**Computed change in volume per atom and distance to the site's neighbours for point defects in crystals that contain zinc**

For 10 point defects in crystals that contain zinc, the table gives the change in volume per atom and distance to the site's neighbours obtained from PBEsol calculations in VASP.

```
crystal     crystal structure                      defect  change in volume (%)  mean distance to neighbours (Å)
Cu2ZnSnSe4                I-4  Si-doped, cell of 32 atoms                -2.177                           2.3418
ZnCu                CsCl type                      25% Li                -1.222                           2.5126
LiZnSb           half-Heusler   S-doped, cell of 24 atoms                -1.151                           2.6170
ZnCdO2                   P3m1                     12.5% N                -0.486                           2.0001
Mg3ZnTe4                P-43m  Cl-doped, cell of 32 atoms                 0.172                           2.9754
HgZnTe2                 P-4m2                    12.5% Bi                 0.450                           2.7321
Zn6TeSeS4                P3m1                    4.17% Al                 0.622                           2.3463
Zn2CdS3                  P3m1  Sb-doped, cell of 24 atoms                 1.465                           2.6719
Zn5HgSe6                   Pm                    8.33% Cl                 2.051                           2.6312
ZnAg2SiO4                  Pc  Hg-doped, cell of 32 atoms                 2.095                           2.2481
```

In this table, the distance to the site's neighbours and the change in volume per atom show no clear relation. Of all entries, Cl-doped Mg3ZnTe4 shows the largest distance to the site's neighbours and ZnCdO2 with 12.5% N the smallest, with 2.9754 Å and 2.0001 Å respectively.